Calculated product of resistivity and mean free path, formation energy and Drude plasma energy of crystals of space group Cmmm

Calculations with PBEsol in VASP 6.6.1 provide the product of resistivity and mean free path, formation energy and Drude plasma energy of the 11 crystals of space group Cmmm gathered in the table below.

| crystal | resistivity × mean free path (×10⁻¹⁶ Ω m²) | formation energy (eV/atom) | Drude plasma energy (eV) |
|---|---|---|---|
| Co3Pd | 5.64 | 0.10 | 6.63 |
| Ni3Pd | 4.49 | 0.06 | 6.77 |
| V5In | 13.16 | 0.05 | 3.33 |
| V5Au | 10.61 | −0.05 | 3.89 |
| TaW3 | 10.08 | −0.06 | 6.70 |
| TaNbMo4 | 8.67 | −0.14 | 7.12 |
| V5Si | 12.04 | −0.28 | 3.37 |
| V5Ir | 8.49 | −0.32 | 5.31 |
| VWSi4 | 16.94 | −0.50 | 3.77 |
| WMoSi4 | 48.95 | −0.53 | 2.60 |
| ZrTi2N | 17.58 | −1.12 | 3.56 |

Comparing the formation energy with the product of resistivity and mean free path, one finds that a higher formation energy goes with a smaller product of resistivity and mean free path in most of the table. Compare V5In and V5Ir. Although the formation energy of V5In is higher (0.05 eV/atom against −0.32 eV/atom), its product of resistivity and mean free path (13.16 ×10⁻¹⁶ Ω m²) is larger than the 8.49 ×10⁻¹⁶ Ω m² of V5Ir. The highest formation energy in the table belongs to Co3Pd and the lowest to ZrTi2N, the two values being 0.10 eV/atom and −1.12 eV/atom.